Computed minimum direct gaps of selected crystals that contain sulfur

For 13 crystals that contain sulfur, minimum direct gaps were computed at the SCAN0 level using VASP 6.6.1 and are summarized in the table. Input structures were relaxed with r2SCAN in a separate step. Unlike the other columns, the mean atomic mass follows from the chemical formula rather than from calculation.

```
crystal      structure  mean atomic mass (u)  minimum direct gap (eV)
ReTeS            F-43m                   115                      1.8
GaInAg2S4          I-4                    66                      2.7
CuCSN           P6_3mc                    30                      4.5
Cu2AgSbS4        I-42m                    61                      1.5
MgHgS2           I-42d                    72                      3.1
NaCu2SbS4        I-42m                    50                      2.2
Li2GaInS4          I-4                    41                      4.6
NaInS2           I-42d                    50                      4.0
CdS        zinc blende                    72                      3.0
K2GaInS4           I-4                    49                      4.2
Na2GaInS4          I-4                    45                      4.3
GaInAu2S4          I-4                    88                      1.4
LiCu2SbS4        I-42m                    48                      2.0
```

In most cases the minimum direct gap is smaller where the mean atomic mass is higher. Compared with LiCu2SbS4, MgHgS2 has a higher mean atomic mass (72 u against 48 u), while its minimum direct gap is larger (3.1 eV against 2.0 eV). A second exception is CdS against Cu2AgSbS4: the mean atomic mass of CdS is higher (72 u against 61 u), yet its minimum direct gap is larger (3.0 eV against 1.5 eV). Averaged over the 3 crystals that contain antimony, the minimum direct gap is 1.9 eV. The other crystals average 3.4 eV.